Table of maximum atomic spin moments for crystals of the CsCl type

The maximum atomic spin moments below were calculated for 8 crystals of the CsCl type with LDA, using FLEUR. All crystal structures had been relaxed with another method, PBEsol, before these runs. Mean atomic mass is fixed by the formula and is not a result of the calculations.

```
crystal  mean atomic mass (u)  max. spin moment of an atom (μB)
FeNi                    57.27                             2.583
FeCo                    57.39                             2.599
NbCo                    75.92                             0.738
FePd                    81.13                             2.923
LiGd                    82.09                             7.112
FeW                    119.84                             1.522
TaCo                   119.94                             0.000
FePt                   125.46                             2.854
```

Of all entries, LiGd has the largest maximum atomic spin moment (7.112 μB) and TaCo the smallest maximum atomic spin moment (0.000 μB). The mean atomic mass says little about the maximum atomic spin moment in this set of crystals. Down the group, the maximum atomic spin moment goes up at some steps and down at others: FeNi 2.583 μB, FePd 2.923 μB, FePt 2.854 μB. Similar mean atomic mass does not mean similar maximum atomic spin moment: FePd and LiGd have 81.13 u and 82.09 u, but 2.923 μB and 7.112 μB.